# Formation energy, volume per atom and density of crystals of space group C2 that contain fluorine

We calculated the formation energy, volume per atom and density of 7 crystals of space group C2 that contain fluorine with SevenNet-0, using SevenNet 0.13.0. The table collects the results. Unlike the other columns, the mean atomic mass is taken from the formula alone.

```
crystal     formation energy (eV/atom)  mean atomic mass (u)  volume per atom (Å³)  density (g/cm³)
In4N3F3                          −0.83                    56                  14.5            6.403
Ga4N3F3                          −1.08                    38                  11.1            5.653
Li2Nb2N3F3                       −1.76                    30                  12.0            4.129
GeSn3F8                          −2.22                    48                  19.0            4.226
Nb2Ag2N3F3                       −1.13                    50                  13.5            6.138
Al4N3F3                          −1.97                    21                   9.8            3.517
Sc4N3F3                          −2.53                    28                  13.0            3.562
```

The volume per atom ranges from 9.8 Å³ for Al4N3F3 up to 19.0 Å³ for GeSn3F8. Crystals with a higher mean atomic mass mostly have a larger volume per atom too.

Ga4N3F3 and Sc4N3F3 go against this. Ga4N3F3 has the higher mean atomic mass, 38 u to 28 u, while its volume per atom of 11.1 Å³ is smaller than the 13.0 Å³ of Sc4N3F3. Swapping one element for the next one down its group raises the volume per atom each time: Al4N3F3 9.8 Å³, Ga4N3F3 11.1 Å³, In4N3F3 14.5 Å³.